### Density, band gap, mean nearest-neighbour distance and effective electron mass for a set of crystals of space group Amm2 that contain oxygen

For 15 crystals of space group Amm2 that contain oxygen, the table shows the density, band gap, mean nearest-neighbour distance and effective electron mass. These were obtained from PBEsol calculations in VASP.

| crystal | density (g/cm³) | band gap (eV) | mean nearest-neighbour distance (Å) | electron mass (mₑ) |
|---|---|---|---|---|
| Mg3CdO4 | 3.8 | 1.71 | 1.99 | 0.30 |
| ZnAl4CdO8 | 5.4 | 2.90 | 1.93 | 0.31 |
| SnPbBi2Cl2O4 | 7.8 | 1.29 | 2.45 | 0.32 |
| RbKTa2O6 | 7.5 | 2.04 | 2.16 | 0.39 |
| ZnCdSi4O10 | 4.6 | 2.73 | 1.75 | 0.40 |
| Cd2SeSO8 | 4.7 | 2.19 | 1.68 | 0.40 |
| ZrGe2SnO6 | 5.5 | 1.52 | 2.02 | 0.44 |
| K2NaLiTa4O12 | 6.8 | 2.23 | 2.06 | 0.45 |
| Li8SiGeO8 | 2.8 | 4.56 | 1.81 | 0.63 |
| SrZr3Pb2O9 | 7.1 | 3.13 | 2.11 | 0.68 |
| TaSn2BiO6 | 7.4 | 2.06 | 2.04 | 0.72 |
| BaSrO4 | 4.2 | 2.33 | 1.84 | 1.02 |
| MgZrHfO5 | 5.9 | 4.49 | 2.02 | 1.87 |
| TaVP2O10 | 4.1 | 1.85 | 1.65 | 2.29 |
| Mg2CrWO8 | 4.5 | 2.59 | 1.76 | 3.20 |

The table shows a link between the two properties. A higher density mostly comes with a larger mean nearest-neighbour distance. Compare Cd2SeSO8 with Mg3CdO4. The density is higher for Cd2SeSO8 (4.7 g/cm³) than for Mg3CdO4 (3.8 g/cm³). Still, the mean nearest-neighbour distance of Cd2SeSO8 is smaller, at 1.68 Å against 1.99 Å. The mean nearest-neighbour distance is largest for SnPbBi2Cl2O4, with 2.45 Å. It is smallest for TaVP2O10, with 1.65 Å.

PBEsol usually gives band gaps that are smaller than measured. Some of these crystals exist only on paper. Calculations like these do not show whether they can be made.